**Table of density, elastic constant C44, transverse speed of sound and formation energy for crystals that contain sulfur**

For 16 crystals that contain sulfur, the density, elastic constant C44, transverse speed of sound and formation energy were calculated with r2SCAN in VASP. The results are listed in the table below.

| crystal | density (g/cm³) | C44 (GPa) | transverse speed of sound (km/s) | formation energy (eV/atom) |
|---|---|---|---|---|
| Cd2TeS (P3m1) | 5.287 | 12.51 | 1.68 | -0.6308 |
| Cd2HgS3 (P3m1) | 5.612 | 14.06 | 1.71 | -0.5933 |
| Cd2SeS (I-42d) | 5.141 | 24.13 | 1.77 | -0.7713 |
| BeAg2PbS4 (I-42m) | 5.325 | 24.71 | 1.86 | -0.3988 |
| PdS (P4_2/mmc) | 6.103 | 12.80 | 1.88 | -0.4743 |
| CdS (wurtzite) | 4.709 | 14.90 | 1.90 | -0.7982 |
| TlCuS2 (P-4m2) | 6.181 | 30.00 | 1.91 | -0.3208 |
| MgCd3Se2S2 (R3m) | 4.584 | 14.35 | 1.91 | -0.9617 |
| GaInAg2S4 (I-42m) | 4.784 | 22.65 | 1.96 | -0.5905 |
| AgGaS2 (P3m1) | 5.325 | 14.61 | 1.97 | -0.4932 |
| BeAg2SnS4 (I-42m) | 4.637 | 26.00 | 2.18 | -0.5174 |
| Cd2SeS (R-3m) | 6.419 | 37.25 | 2.36 | -0.6716 |
| Sn3PbS4 (Pm-3m) | 5.726 | 20.11 | 2.37 | -0.4503 |
| Ga4SeC2S (I-4) | 5.230 | 91.30 | 3.59 | -0.2430 |
| ZrSiS4 (I4_1/amd) | 3.226 | 50.56 | 3.68 | -1.1947 |
| MgS (rock salt) | 2.673 | 60.99 | 4.67 | -1.6838 |

The elastic constant C44 is highest for Ga4SeC2S (91.30 GPa) and lowest for Cd2TeS (12.51 GPa). Crystals with a higher elastic constant C44 tend to have a higher transverse speed of sound. BeAg2PbS4 and AgGaS2 run against this tendency. Although the elastic constant C44 of BeAg2PbS4 is higher, 24.71 GPa as against 14.61 GPa, its transverse speed of sound (1.86 km/s) is lower than that of AgGaS2 (1.97 km/s).